Using GPAW with LDA, I obtained the lattice parameter a, band gap, formation energy and density of 12 crystals of space group Imm2 that contain sulfur, listed in the table below.

| crystal | a (Å) | band gap (eV) | formation energy (eV/atom) | density (g/cm³) |
|---|---|---|---|---|
| Na2Bi2Se3S | 5.72 | 0.505 | -0.724 | 6.3 |
| Ag2Bi2Se3S | 5.62 | 0.000 | -0.204 | 8.3 |
| Li2Bi2Se3S | 5.60 | 0.388 | -0.731 | 6.5 |
| Sc2GeTe3S | 5.59 | 0.000 | -0.943 | 5.4 |
| Sc2GeTeS3 | 5.32 | 0.000 | -1.261 | 4.3 |
| Pb4Se3S | 5.04 | 0.917 | -0.402 | 7.0 |
| ZnCdHgS3 | 3.94 | 0.566 | -0.611 | 5.9 |
| Zn2HgS3 | 3.83 | 0.943 | -0.695 | 5.8 |
| Zn2CdS3 | 3.82 | 1.576 | -0.831 | 4.7 |
| MgZn2S3 | 3.80 | 2.446 | -1.103 | 3.6 |
| Ga2S3 | 3.63 | 1.264 | -0.751 | 3.8 |
| Zn2BeS3 | 3.62 | 2.844 | -0.996 | 3.9 |

Crystals with a larger band gap tend to have a smaller lattice parameter a, although the trend is not without exceptions. The tendency does not hold for Na2Bi2Se3S and Sc2GeTe3S. The band gap of Na2Bi2Se3S is larger (0.505 eV, against 0.000 eV for Sc2GeTe3S). Its lattice parameter a is larger (5.72 Å, against 5.59 Å). Of the crystals in the table, 5 contain zinc. Their mean band gap is 1.675 eV, while that of the others is 0.439 eV.